**Crystals that contain germanium, formation energies**

I ran r2SCAN calculations in GPAW on 7 crystals that contain germanium to get their formation energies. The table gives the results. I did not calculate the mean atomic mass. It comes from the chemical formula alone.

\begin{tabular}{lrr}
\hline
crystal & mean atomic mass (u) & formation energy (eV/atom) \\
\hline
Si3GeC2 (C222) & 30.2 & 0.2060 \\
GeC2O6 (C222) & 21.4 & -0.9568 \\
GeC5 (P3m1) & 22.1 & 0.7710 \\
HfTa5Ge3C3 (P3m1) & 111.4 & 0.0969 \\
Zr3Ge2PbC2 (Cmm2) & 81.3 & 0.0327 \\
CuGePF (P4/mmm) & 46.5 & -0.5786 \\
GeSnS2 (P4/mmm) & 63.9 & -0.2429 \\
\hline
\end{tabular}

There is no clear tendency linking the mean atomic mass to the formation energy among these crystals. In this set the formation energy is lowest for GeC2O6 (-0.9568 eV/atom) and highest for GeC5 (0.7710 eV/atom). Whether all of these crystals can be made is not something these calculations show. Some of them have only been proposed on paper.